The data set contains 17 crystals of three elements. For each, the mean nearest-neighbour distance and transverse speed of sound were calculated with PBE+D4, using CP2K.

| crystal | mean nearest-neighbour distance (Å) | transverse speed of sound (km/s) |
|---|---|---|
| Al3AsP2 (Imm2) | 2.376 | 4.0 |
| Cd2SeS (P-4m2) | 2.586 | 1.7 |
| Cs3RbH4 (Pm-3m) | 3.123 | 1.6 |
| Al3SbAs2 (I-4m2) | 2.505 | 3.1 |
| Al2PN (Pmc2_1) | 2.022 | 4.9 |
| CsRb3H4 (Pm-3m) | 3.037 | 1.8 |
| Al2SbAs (P3m1) | 2.519 | 2.9 |
| In3AsP2 (I-4m2) | 2.580 | 2.4 |
| BaLiH3 (cubic perovskite) | 2.144 | 3.3 |
| BaLiCl3 (cubic perovskite) | 2.627 | 2.5 |
| Al4BiSb3 (P-4m2) | 2.685 | 2.5 |
| Cd4Se3S (P-43m) | 2.602 | 1.6 |
| GaBP2 (R3m) | 2.064 | 4.7 |
| KBiO2 (R-3m) | 2.535 | 2.4 |
| Al2AsP (R3m) | 2.386 | 3.8 |
| Zn2SeS (P-4m2) | 2.374 | 2.5 |
| Al2SbP (P-4m2) | 2.467 | 3.3 |

A similar mean nearest-neighbour distance does not imply a similar transverse speed of sound: Al3AsP2 (2.376 Å, 4.0 km/s) and Zn2SeS (2.374 Å, 2.5 km/s) are an example. In general, a larger mean nearest-neighbour distance is accompanied by a lower transverse speed of sound, with some exceptions. Al3SbAs2 and Zn2SeS run against the tendency: with a mean nearest-neighbour distance of 2.505 Å against 2.374 Å, Al3SbAs2 has the larger mean nearest-neighbour distance, whereas its transverse speed of sound, 3.1 km/s against 2.5 km/s, is higher. The mean transverse speed of sound is 3.9 km/s for the 6 crystals that contain phosphorus and 2.4 km/s for the rest of the table.